Crystals that contain lithium: band gaps

For this table we took 14 crystals that contain lithium and ran HSEsol calculations in VASP 6.6.1 to get their band gaps. The structures we used had already been relaxed with LDA, a different method from the one used here. We did not compute the mean atomic mass. We just read it off the chemical formula.

| crystal | band gap (eV) | mean atomic mass (u) |
|---|---|---|
| LiAgO (P6_3/mmc) | 0.00 | 43.60 |
| LiNbO3 (R-3c) | 3.81 | 29.57 |
| Li2Zn2AsP (P-4m2) | 1.38 | 41.76 |
| LiZnAs (half-Heusler) | 1.53 | 49.08 |
| CsLiO (P6_3/mmc) | 2.98 | 51.95 |
| LiZnP (half-Heusler) | 1.72 | 34.43 |
| Li6MgCl8 (Fm-3m) | 7.69 | 23.30 |
| NaLiO (P6_3/mmc) | 5.06 | 15.31 |
| Li4Zn4AsP3 (P-43m) | 1.44 | 38.09 |
| LiCrO2 (C2/m) | 4.35 | 22.73 |
| LiICl2 (R-3m) | 2.61 | 51.19 |
| RbLiO (P6_3/mmc) | 4.12 | 36.14 |
| Li4Zn4As3P (P-43m) | 1.46 | 45.42 |
| LiNbO3 (R3c) | 4.86 | 29.57 |

Crystals whose band gap was larger usually had a mean atomic mass that was lower, with some exceptions. One exception was CsLiO against Li2Zn2AsP. CsLiO had the larger band gap (2.98 eV against 1.38 eV), yet its mean atomic mass was higher, 51.95 u against 41.76 u. Of all the crystals, Li6MgCl8 had the largest band gap, 7.69 eV, and LiAgO had the smallest band gap, 0.00 eV. Averaged over the 5 crystals that contain zinc, the band gap came to 1.51 eV, and over the rest to 3.94 eV.